# Calculated formation energy, mean nearest-neighbour distance and density of crystals of space group P4/mmm

We calculate formation energy, mean nearest-neighbour distance and density for 15 crystals of space group P4/mmm with RPBE, using SIESTA, and list them below. Mean atomic masses come from the chemical formulas, not from the calculations.

```
crystal     formation energy (eV/atom)  mean nearest-neighbour distance (Å)  density (g/cm³)  mean atomic mass (u)
Sr2HfTiO6                       -3.260                                2.167            6.090                    50
RbLaHf2O6                       -3.253                                2.249            7.725                    68
Mg3ZnO4                         -2.394                                2.153            4.132                    25
HfPbSO2                         -1.948                                2.362            8.214                    90
Re2MoO9                         -1.747                                1.887            6.159                    51
Zr2TiTaN4                       -1.525                                2.252            8.489                    58
ZnCdO2                          -1.183                                2.305            7.102                    52
HfTiC2                          -0.886                                2.265            8.877                    63
TaAl2Rh                         -0.482                                2.789            8.985                    84
GaInSe2                         -0.395                                2.931            5.627                    86
Co2PtRuSi8                      -0.345                                2.367            6.062                    53
Co2NiRuSi8                      -0.328                                2.347            5.033                    42
Co2PdRuSi8                      -0.286                                2.365            5.218                    46
GaInTe2                         -0.263                                3.108            6.034                   110
Fe2Pd9Pt                        -0.109                                2.742           11.469                   105
```

Across the table, mean nearest-neighbour distances and formation energies mostly rise together. Not every pair follows the rule. The mean nearest-neighbour distance of RbLaHf2O6 is larger than that of Re2MoO9, 2.249 Å against 1.887 Å, yet its formation energy, -3.253 eV/atom, is lower than that of Re2MoO9, -1.747 eV/atom. The formation energy of RbLaHf2O6, -3.253 eV/atom, differs clearly from that of Zr2TiTaN4, -1.525 eV/atom, although their mean nearest-neighbour distances are close (2.249 Å and 2.252 Å).